### Formation energy, density and mean nearest-neighbour distance of selected crystals that contain niobium

Using PBE within CP2K 2026.2, we calculated the formation energy, density and mean nearest-neighbour distance of 16 crystals that contain niobium. The results are collected in the table. The mean atomic mass listed in the table is derived from the composition rather than from the calculations.

```
crystal         structure  formation energy (eV/atom)  density (g/cm³)  mean atomic mass (u)  mean nearest-neighbour distance (Å)
TaNbCN               Pmm2                       -0.78             11.1                    75                                2.242
HfNb5N6             P-6m2                       -1.23              9.2                    61                                2.222
NbMoGe4            P4/mmm                       -0.20              8.2                    80                                2.746
TaNb2P3              Fdd2                       -1.02              8.0                    77                                2.539
Nb3V3GaGe              R3                       -0.20              7.7                    72                                2.548
Nb4Al2CN            P-3m1                       -0.65              6.4                    56                                2.359
ZrNbSi               P3m1                       -0.20              6.0                    71                                2.582
NbSi2Ge4Pb             Pm                        0.23              6.0                    81                                2.530
NbInO4               Cmmm                       -2.14              5.9                    45                                2.023
Nb4Zn2Al6AgSi3       Pmm2                       -0.26              5.6                    54                                2.648
Ti4TaNb2Al9          Pmmm                       -0.35              5.1                    50                                2.817
Ti3NbAl6Ni2          P2/m                       -0.44              4.7                    43                                2.584
TaNbVSbO10             Pm                       -2.08              4.4                    43                                1.845
LiNbO3                R-3                       -2.54              4.2                    30                                1.953
NbAl5                R-3c                       -0.24              3.8                    38                                2.756
LiNbCl3          P6_3/mmc                       -1.14              2.4                    41                                2.386
```

Crystals with a larger mean nearest-neighbour distance tend to have a higher formation energy. One departure from the trend concerns Ti4TaNb2Al9 and NbSi2Ge4Pb: the mean nearest-neighbour distance of Ti4TaNb2Al9 is larger (2.817 Å versus 2.530 Å), yet its formation energy (-0.35 eV/atom) is lower than that of NbSi2Ge4Pb (0.23 eV/atom).